# Crystals that contain zirconium and their minimum direct gaps

We calculate the minimum direct gaps of 9 crystals that contain zirconium with PW91 in ABINIT, and the following table reports the results. Before these calculations, we relax the crystal structures with PBEsol. The calculations do not produce the mean atomic mass. We obtain it from the formula.

```
crystal	structure	minimum direct gap (eV)	mean atomic mass (u)
PbZrO3	P4mm	2.7	69.3
ZrTiPb2O6	I4mm	2.7	64.9
ZrHf3O8	P-42m	4.5	62.9
Ba2ZrTiO6	Pmm2	2.7	51.0
Ba2ZrTiO6	Fm-3m	2.4	51.0
ZrO2	P2_1/c	3.7	41.1
ZrO2	fluorite	3.8	41.1
ZrGeO4	I-4m2	3.4	38.0
ZrTiO4	I-4m2	2.6	33.8
```

For the minimum direct gap, ZrHf3O8 marks the upper end of the table at 4.5 eV, and Ba2ZrTiO6 (Fm-3m) marks the lower end at 2.4 eV. The mean atomic mass does not follow the minimum direct gap in any evident way here. A mean minimum direct gap of 2.6 eV characterizes the 4 crystals that contain titanium, compared with 3.6 eV for the others.